For 11 crystals that contain gallium we have calculated the Debye temperatures with SevenNet-l3i5+D3(BJ), using SevenNet, and the results are collected in the following table. We should add that the mean atomic mass does not come from the calculations, since it is fixed by the chemical formula alone.

```
crystal               elastic Debye temperature (K)  mean atomic mass (u)
ScGa2InO6 (R3)                               511.86                  39.5
Sc3AlGa2N6 (Cm)                              509.13                  32.1
AlGa2As3N6 (Cm)                              399.92                  39.6
GaIn3N4 (P-43m)                              394.43                  58.8
Ga5SbAs2P2 (Imm2)                            286.84                  68.2
LiGaSeS (I2_12_12_1)                         266.04                  46.9
GaInS3 (R32)                                 263.54                  56.1
GaInAs2 (P3m1)                               239.81                  83.6
GaInSb2 (P3m1)                               164.28                 107.0
GaIn5Sb6 (Cm)                                153.42                 114.5
GaAgTe2 (I-42d)                              130.72                 108.2
```

On the whole, crystals with a higher mean atomic mass tend to have a lower Debye temperature, although the trend is not without exceptions. GaIn3N4 is one case that doesn't fit. Its mean atomic mass of 58.8 u is higher than the 46.9 u of LiGaSeS. Its Debye temperature of 394.43 K is higher than the 266.04 K of LiGaSeS.